The table below lists maximum gap near the Fermi level and defect formation energy for 9 lithium interstitials in crystals that contain oxygen. All values were calculated with PBE in Quantum ESPRESSO 7.5.

```
crystal  crystal structure                                                                    defect  max. gap near the Fermi level (eV)  defect formation energy (eV)
ZnO                    R3m  Li interstitial, +1% biaxial strain in the (111) plane, cell of 33 atoms                                0.60                          -0.5
LiMnO2                Pmmn                                         Li interstitial, cell of 33 atoms                                0.98                           0.3
SrSnO3    cubic perovskite                                         Li interstitial, cell of 41 atoms                                1.03                           0.4
HfSn3O8               P2/m                                         Li interstitial, cell of 25 atoms                                1.28                          -1.0
Mg2ZnO3               Immm                                         Li interstitial, cell of 31 atoms                                2.73                           3.1
ZrO2              fluorite                                         Li interstitial, cell of 25 atoms                                3.00                           1.8
YTaO4                 P2/c                                         Li interstitial, cell of 25 atoms                                4.19                           1.0
Al2O3                 C2/m                                         Li interstitial, cell of 31 atoms                                4.38                           3.2
SiO2                  C2/c                                         Li interstitial, cell of 25 atoms                                5.12                           2.4
```

- Crystals with a larger maximum gap near the Fermi level mostly have a higher defect formation energy as well. It is a tendency, not a strict rule.
- The Li interstitial in HfSn3O8 and the Li interstitial in LiMnO2 go against this. The Li interstitial in HfSn3O8 has the larger maximum gap near the Fermi level, 1.28 eV against 0.98 eV. Yet its defect formation energy is lower, -1.0 eV against 0.3 eV.
- The defect formation energy ranges from -1.0 eV for the Li interstitial in HfSn3O8 to 3.2 eV for the Li interstitial in Al2O3.

The defects carry no charge. Their energies count atoms as exchanged with the pure elements.